## Comparing change in volume per atom and gap between filled and empty levels across titanium-doped crystals

The table lists 11 titanium-doped crystals together with their change in volume per atom and gap between filled and empty levels. All values were calculated with r2SCAN+D3(BJ)-ATM in the unnamed code.

| crystal | crystal structure | defect | change in volume (%) | gap between filled and empty levels (eV) |
|---|---|---|---|---|
| SnO2 | P4_2/mnm | Ti-doped, cell of 24 atoms | −1.68 | 2.382 |
| Al4Bi2O9 | Pbam | Ti-doped, cell of 30 atoms | −1.15 | 0.997 |
| LaVO4 | P2_1/c | Ti-doped, cell of 24 atoms | 1.16 | 0.900 |
| ZnS | P6_3mc | Ti-doped, cell of 32 atoms | 1.21 | 0.566 |
| GaCuSe2 | I-42d | Ti-doped, cell of 32 atoms | 0.55 | 0.396 |
| Na3VO4 | I-42m | Ti-doped, cell of 32 atoms | 1.35 | 0.189 |
| MgO | rock salt | Ti-doped, cell of 54 atoms | 0.71 | 0.000 |
| SrBi2O6 | P-31m | Ti-doped, cell of 27 atoms | −2.28 | 0.000 |
| ScPdSb | half-Heusler | Ti-doped, cell of 24 atoms | −0.88 | 0.000 |
| ZnWO4 | P2/c | Ti-doped, cell of 24 atoms | −0.65 | 0.000 |
| VCu3S4 | P-43m | Ti-doped, cell of 32 atoms | 1.13 | 0.000 |

Of all the crystals here, Ti-doped Na3VO4 has the largest change in volume per atom, with 1.35 %. The smallest change in volume per atom is found for Ti-doped SrBi2O6, with −2.28 %. The change in volume per atom and the gap between filled and empty levels show no clear relation in this table.